Each row is one of 6 crystals of space group Pmc2_1 that contain carbon, with its calculated mean nearest-neighbour distance, band gap and lattice parameter b. The method was r2SCAN, and the program was VASP 6.6.1.

| crystal | mean nearest-neighbour distance (Å) | band gap (eV) | b (Å) |
|---|---|---|---|
| Nb3BC | 2.177 | 0.0 | 6.10 |
| WSiC2 | 1.910 | 0.0 | 6.14 |
| HfSiC2 | 1.946 | 0.6 | 6.15 |
| TiSiC2 | 1.909 | 0.8 | 5.88 |
| SrMgC2O6 | 1.490 | 5.0 | 6.49 |
| SrCaC2O6 | 1.524 | 5.5 | 6.41 |

Sort the rows by mean nearest-neighbour distance, and the band gap mostly falls. HfSiC2 breaks the tendency. With 1.946 Å, its mean nearest-neighbour distance is larger than the 1.910 Å of WSiC2. Its band gap of 0.6 eV is larger than the 0.0 eV of WSiC2. The 3 crystals that contain silicon have a mean band gap of 0.5 eV. The others average 3.5 eV.